For 15 crystals of space group P-43m, band gap and volume per atom were computed using r2SCAN in VASP, and the results are collected below. No calculation lies behind the mean atomic mass. It is fixed by the composition in the formula.

```
crystal,band gap (eV),mean atomic mass (u),volume per atom (Å³)
Y4Sb2S3,0.190,77,34.0
ZnCd3Te4,1.256,114,33.5
Hg4Te3S,0.000,152,33.1
MgMn3Te4,1.164,87,32.8
In4SbAs3,0.000,101,30.2
AlIn3As4,0.695,84,26.9
AlIn3P4,1.703,62,24.3
V3Ge4Sn,0.000,70,24.2
Si3As4,0.665,55,21.6
AlGa3P4,1.891,45,20.3
Ge3P4,0.410,49,20.3
NiCu4Pd7Sn4,0.000,96,15.2
AlIn3N4,0.861,53,14.1
Si3GeC4,1.963,26,10.7
GeC7,2.560,20,7.2
```

At 34.0 Å³, the volume per atom of Y4Sb2S3 is the largest in the set, while GeC7 sits at the bottom with 7.2 Å³. In general, volume per atom and mean atomic mass go up together here, with a few departures. AlIn3P4 and NiCu4Pd7Sn4 go against this: AlIn3P4 has the larger volume per atom (24.3 Å³ against 15.2 Å³), yet its mean atomic mass is lower, 62 u against 96 u. Mean volume per atom: 33.1 Å³ for the 3 crystals that contain tellurium, 20.8 Å³ for all others.